Maximum shift of a host atom and outward shift of the neighbours, point defects in crystals that contain aluminium

Table lists 16 point defects in crystals that contain aluminium with maximum shift of a host atom and outward shift of the neighbours, calculated with PET-OMat-S in UPET 0.3.1.

| crystal | crystal structure | defect | max. shift of a host atom (Å) | mean outward shift of neighbours (Å) |
|---|---|---|---|---|
| Al6Ag | C2/m | Al-on-Ag antisite, cell of 28 atoms | 0.04 | -0.025 |
| NaAlSi | P4/nmm | Al vacancy, cell of 23 atoms | 0.08 | 0.006 |
| AlCu3 | P4/mmm | Al-on-Cu antisite (site 2 of 2), cell of 32 atoms | 0.09 | 0.016 |
| Al4RhIr | I4/mmm | Rh vacancy, cell of 23 atoms | 0.12 | -0.002 |
| AlGaIn2N4 | P3m1 | In-on-Ga antisite, cell of 32 atoms | 0.14 | 0.134 |
| AlGaIn2As4 | P-42m | Al-on-In antisite, cell of 32 atoms | 0.14 | -0.144 |
| GaAlN2 | Cm | Ga vacancy (site 1 of 3), cell of 35 atoms | 0.20 | 0.154 |
| Zr3Ti2Al | R32 | Ti vacancy, cell of 23 atoms | 0.22 | 0.029 |
| CaAl2 | cubic Laves | Ca vacancy, cell of 23 atoms | 0.23 | -0.008 |
| ScAl2InO6 | R3 | Al-on-In antisite, cell of 40 atoms | 0.23 | -0.164 |
| Al2GaInN4 | P-42m | Ga vacancy, cell of 31 atoms | 0.30 | 0.286 |
| AlInO3 | Cm | In vacancy (4-fold site), cell of 29 atoms | 0.41 | 0.067 |
| AlGa3O6 | R3 | O vacancy (site 1 of 2), cell of 39 atoms | 0.52 | -0.071 |
| Al2Ga4PN5 | P3m1 | Al vacancy (site 2 of 2), cell of 35 atoms | 0.56 | 0.451 |
| AlGaInAs3 | Cm | As vacancy (next to 2 Al, 1 Ga and 1 In), cell of 35 atoms | 0.70 | -0.083 |
| Al3In2As5 | C2 | As vacancy (site 3 of 3), cell of 39 atoms | 0.79 | -0.077 |

In this set, maximum shift of a host atom does not follow outward shift of the neighbours in any clear way. Of all entries, the Al vacancy in Al2Ga4PN5 has the largest outward shift of the neighbours and the Al-on-In antisite in ScAl2InO6 the smallest (0.451 Å and -0.164 Å). Averaged over the 4 crystals that contain nitrogen, the outward shift of the neighbours is 0.256 Å. Over the rest it is -0.038 Å.